Calculated refractive index and lattice parameter a for crystals of space group Fm-3m that contain chlorine

We report the refractive index and lattice parameter a of 7 crystals of space group Fm-3m that contain chlorine. All values were computed with PBEsol in VASP 6.6.1.

| crystal | long-wavelength refractive index | a (Å) |
|---|---|---|
| Cs2NaLaCl6 | 1.673 | 10.906 |
| Cs2LaAgCl6 | 1.806 | 10.817 |
| Rb2LaAgCl6 | 1.769 | 10.767 |
| K2LaAgCl6 | 1.752 | 10.742 |
| Cs2LiInCl6 | 1.794 | 10.223 |
| Cs2TiCl6 | 1.824 | 10.178 |
| Rb2PtCl6 | 1.832 | 9.884 |

A higher refractive index usually goes with a smaller lattice parameter a in this set. Compare Cs2LaAgCl6 with K2LaAgCl6. The refractive index is higher for Cs2LaAgCl6 (1.806 against 1.752). The lattice parameter a is larger for Cs2LaAgCl6 (10.817 Å against 10.742 Å). Along the series K2LaAgCl6 10.742 Å, Rb2LaAgCl6 10.767 Å, Cs2LaAgCl6 10.817 Å, one element moves down its group. The lattice parameter a rises at each step. Averaged over the 4 crystals that contain lanthanum, the lattice parameter a is 10.808 Å. The other crystals give a mean of 10.095 Å. The lattice parameter a spans from 9.884 Å for Rb2PtCl6 to 10.906 Å for Cs2NaLaCl6.